Listed here are the formation energy, density and volume per atom of 6 crystals that contain copper. All values were obtained from BLYP calculations run in SIESTA.

```json
[
  {"crystal": "Cu6PdRhN2 (P4/mmm)", "formation energy (eV/atom)": 0.1487, "density (g/cm³)": 8.40, "volume per atom (Å³)": 12.23},
  {"crystal": "Al2GaIn3Cu6O12 (P-31m)", "formation energy (eV/atom)": -1.4636, "density (g/cm³)": 5.51, "volume per atom (Å³)": 13.07},
  {"crystal": "Al3NiCu (P3m1)", "formation energy (eV/atom)": -0.4937, "density (g/cm³)": 4.52, "volume per atom (Å³)": 14.92},
  {"crystal": "Co3Cu (C2/m)", "formation energy (eV/atom)": 0.1035, "density (g/cm³)": 8.58, "volume per atom (Å³)": 11.63},
  {"crystal": "PdCu3N (Pm-3m)", "formation energy (eV/atom)": 0.0326, "density (g/cm³)": 8.36, "volume per atom (Å³)": 12.36},
  {"crystal": "V2CuO6 (C2/m)", "formation energy (eV/atom)": -2.1127, "density (g/cm³)": 3.59, "volume per atom (Å³)": 13.42}
]
```

On the whole, density increases along with formation energy: where the formation energy is higher, the density is usually higher too. Exceptions exist, such as Cu6PdRhN2 compared with Co3Cu. The formation energy of Cu6PdRhN2 (0.1487 eV/atom) is higher than that of Co3Cu (0.1035 eV/atom), but its density (8.40 g/cm³) is lower than 8.58 g/cm³.